Minimum direct gaps in a set of crystals that contain tin

We calculated the minimum direct gaps of 7 crystals that contain tin with LDA, using CP2K 2026.2. The table shows the results. Before these calculations, the structures were relaxed with a different method, PBE+D3(BJ). The mean atomic mass is taken from the formula, so it is not an output of the calculations.

```
crystal     structure  minimum direct gap (eV)  mean atomic mass (u)
CaSnF4         P4/nmm                    3.591                 39.13
MgSnO2             Pm                    1.701                 43.75
MgSnO2           Pmm2                    1.444                 43.75
MgSn5O6            Cm                    1.265                 59.49
CdSnO2         P2_1/m                    1.002                 65.78
Zn2CdSn3O6       P4mm                    0.743                 57.94
Sn2SeS3        Pmc2_1                    0.629                 68.76
```

The minimum direct gap of CaSnF4, 3.591 eV, is the largest value in the table, and that of Sn2SeS3, 0.629 eV, is the smallest. Crystals with a larger minimum direct gap mostly have a lower mean atomic mass. MgSn5O6 goes against this tendency: its minimum direct gap is larger than that of Zn2CdSn3O6 (1.265 eV against 0.743 eV), yet its mean atomic mass is higher (59.49 u against 57.94 u).